Calculated formation energies of crystals that contain lanthanum

For 10 crystals that contain lanthanum, the table shows the formation energies. These were obtained from PBEsol calculations in GPAW 26.7.0. The mean atomic mass in the table was not calculated. It is taken from the formula.

```
crystal     structure  mean atomic mass (u)  formation energy (eV/atom)
BaLaAu10         Pmmm                 187.2                       -0.32
LaSn2            Cmmm                 125.4                       -0.73
La2In8Rh       P4/mmm                 118.1                       -0.52
LaIn2Fe          Cmmm                 106.1                       -0.21
CsLaTi2Se6      P-6m2                  84.1                       -1.26
LaAl2Pd2       P4/nmm                  81.1                       -0.84
LaScCO            R3m                  53.0                       -1.56
LaNi2B2C       I4/mmm                  48.3                       -0.47
LaH2F          P4/mmm                  40.0                       -1.40
LaYAl2O6          R32                  37.8                       -3.37
```

The formation energy of LaIn2Fe is -0.21 eV/atom, the highest in the table. The formation energy of LaYAl2O6 is -3.37 eV/atom, the lowest. Most crystals with a higher formation energy also have a higher mean atomic mass. The rule is not strict. LaNi2B2C does not fit the pattern when set beside CsLaTi2Se6. Its formation energy is higher (-0.47 eV/atom against -1.26 eV/atom). Its mean atomic mass is lower (48.3 u against 84.1 u).